**Calculated density and maximum atomic spin moment of crystals that contain chlorine**

The following 13 crystals that contain chlorine were calculated with vdW-DF-cx in SIESTA 5.4.2, and the table gives their density and maximum atomic spin moment.

\begin{tabular}{lrr}
\hline
crystal & density (g/cm³) & max. spin moment of an atom (μB) \\
\hline
ScVCl6 (P-31m) & 2.58 & 1.77 \\
CrCl3 (R-3) & 3.04 & 2.95 \\
MnCl2 (C2/m) & 3.25 & 4.57 \\
CoCl2 (R-3m) & 3.63 & 2.46 \\
NiCl2 (R-3m) & 3.72 & 1.42 \\
NiCl2 (CdI2 type) & 3.76 & 1.42 \\
CoCl2 (CdI2 type) & 3.82 & 2.47 \\
CsNiCl3 (P6\_3/mmc) & 3.87 & 1.42 \\
Mn2PCl (P4mm) & 3.93 & 3.58 \\
NiCl2 (fluorite) & 3.95 & 1.37 \\
Mn2SbCl (P4mm) & 5.08 & 3.68 \\
VSbCl (P3m1) & 5.49 & 0.98 \\
Mn2BiCl (P4mm) & 6.54 & 3.60 \\
\hline
\end{tabular}

In this table the density is highest for Mn2BiCl and lowest for ScVCl6, with values of 6.54 g/cm³ and 2.58 g/cm³. Sorting the crystals by maximum atomic spin moment gives no systematic ordering of the density. With almost equal maximum atomic spin moments, 3.58 μB for Mn2PCl and 3.60 μB for Mn2BiCl, the two crystals differ clearly in density, at 3.93 g/cm³ and 6.54 g/cm³. The 4 crystals that contain manganese have a mean density of 4.70 g/cm³. For the others the mean is 3.76 g/cm³.